Crystals of space group R3m compared by volume per atom and minimum optical phonon frequency

This table contains calculated values of volume per atom and minimum optical phonon frequency for 11 crystals of space group R3m. All calculations were done in SevenNet using SevenNet-l3i5.

| crystal | volume per atom (Å³) | min. optical phonon at Γ (cm⁻¹) |
|---|---|---|
| ZnCoTeO | 16.21 | 38 |
| Li4Mg2GaAu | 17.37 | 51 |
| CaMg2HgS4 | 20.35 | 38 |
| MgOsP2 | 20.74 | 64 |
| Ga2AsP | 22.13 | 74 |
| Al3In2As3P2 | 24.71 | 40 |
| Mg2Zn3TeSe4 | 26.22 | 30 |
| MgZn4Te2Se3 | 26.82 | 29 |
| Tl3Se3N | 27.24 | -355 |
| Zn4HgTe2Se3 | 27.27 | 19 |
| Ga5BiSb4 | 30.35 | 25 |

The minimum optical phonon frequency ranges from -355 cm⁻¹ for Tl3Se3N to 74 cm⁻¹ for Ga2AsP. The minimum optical phonon frequency and the volume per atom tend to change in opposite directions: crystals with a higher minimum optical phonon frequency mostly have a smaller volume per atom. One exception is Ga2AsP. Its minimum optical phonon frequency is higher than that of ZnCoTeO (74 cm⁻¹ against 38 cm⁻¹), but its volume per atom, 22.13 Å³, is larger than that of ZnCoTeO, 16.21 Å³. Ga5BiSb4 and Tl3Se3N form another exception. Although Ga5BiSb4 has a higher minimum optical phonon frequency than Tl3Se3N (25 cm⁻¹ and -355 cm⁻¹), the volume per atom of Ga5BiSb4 (30.35 Å³) is larger than that of Tl3Se3N (27.24 Å³). Averaged over the 4 crystals that contain selenium, the minimum optical phonon frequency is -69 cm⁻¹, compared with 47 cm⁻¹ for the remaining crystals.

Imaginary phonon frequencies appear in the table with a negative sign. Their presence shows that the structure cannot remain stable in this form.